# Computed change in volume per atom and distance to the site's neighbours for gallium-doped crystals

The values below are calculated with CHGNet 0.3.0+D3(BJ) in the chgnet package and cover the change in volume per atom and distance to the site's neighbours of 10 gallium-doped crystals.

```
crystal     crystal structure                      defect  change in volume (%)  mean distance to neighbours (Å)
SiS2                CdI2 type  Ga-doped, cell of 27 atoms                 1.916                           2.4066
Si4SnC5                   R3m  Ga-doped, cell of 30 atoms                 0.861                           1.9993
Zn3Si2GeN6               P31m  Ga-doped, cell of 36 atoms                 0.856                           1.9782
SiSeS                    P3m1  Ga-doped, cell of 27 atoms                 0.528                           2.4862
MgZn2O3                    R3  Ga-doped, cell of 24 atoms                -0.069                           1.8933
MgZnGe2O6                  R3  Ga-doped, cell of 40 atoms                -0.149                           1.9466
ZnSnN2                    R3m  Ga-doped, cell of 28 atoms                -0.160                           1.9654
Cd2SnO4                  Pbam  Ga-doped, cell of 28 atoms                -0.901                           2.1765
ZrSnSe2S2                P3m1  Ga-doped, cell of 24 atoms                -0.974                           2.5737
SiGe2Sn3N8               C2/m  Ga-doped, cell of 28 atoms                -2.786                           2.0610
```

No consistent trend links the change in volume per atom to the distance to the site's neighbours among the crystals listed.